Density and lattice parameter a of crystals of space group Pm-3m that contain phosphorus

We ran PET-OMat-S calculations in UPET for 12 crystals of space group Pm-3m that contain phosphorus. The table shows the resulting density and lattice parameter a. The mean atomic mass is not a calculated result. It follows from the formula.

```
crystal  mean atomic mass (u)  density (g/cm³)  a (Å)
Ta4P3C                 103.59            11.44  4.936
Ta4PC3                  98.85            13.07  4.649
Ba3PN                   91.39             4.68  5.452
Ca3BiP                  72.04             3.75  5.425
GaFe3P                  53.65             6.16  4.166
Y4PN3                   53.58             5.24  5.140
Al4As3P                 45.46             4.18  5.246
Ca3GeP                  44.77             2.37  5.392
Al3InP4                 39.96             3.77  5.202
YP6                     39.25             2.48  5.690
SrP6                    39.07             2.28  5.839
Ca3PCl3                 36.79             2.29  5.712
```

In this table, the lattice parameter a tends to drop as the density rises. Compare Ba3PN (density 4.68 g/cm³, lattice parameter a 5.452 Å) with Ca3GeP (density 2.37 g/cm³, lattice parameter a 5.392 Å). Here the crystal with the higher density has the larger lattice parameter a. SrP6 has the largest lattice parameter a here (5.839 Å). GaFe3P has the smallest (4.166 Å).